The degrees of spin polarisation near the Fermi level of crystals that contain manganese

Using FLEUR at the PBEsol level, we have calculated the degrees of spin polarisation near the Fermi level of 9 crystals that contain manganese, and the table below sets them side by side. The geometries entering these calculations come from a prior relaxation with PBE. The mean atomic mass listed in the table follows from the formula of each crystal and does not depend on the calculations.

| crystal | structure | mean atomic mass (u) | degree of spin polarisation (%) |
|---|---|---|---|
| GdMnPb | P6_3/mmc | 140 | 53 |
| MnNi4 | I4/mmm | 58 | 49 |
| Mn6AlGe | P4/mmm | 54 | 37 |
| Ti2MnOs | Heusler | 85 | 30 |
| Mn3Ga | Pm-3n | 59 | 29 |
| MnNi2Ge | Heusler | 61 | 24 |
| MnAl2Ni | P4/mmm | 42 | 22 |
| Mn3CrGe4 | R3 | 63 | 22 |
| MnPd3 | Cu3Au type | 94 | 10 |

Of the crystals in the table, GdMnPb has the highest degree of spin polarisation near the Fermi level, 53 %, and MnPd3 the lowest, 10 %. Within this set of crystals, the mean atomic mass and the degree of spin polarisation near the Fermi level vary without any clear connection between them. Compare MnNi4 with Mn3Ga: their mean atomic mass is almost the same, 58 u against 59 u, while their degree of spin polarisation near the Fermi level stands well apart, 49 % against 29 %.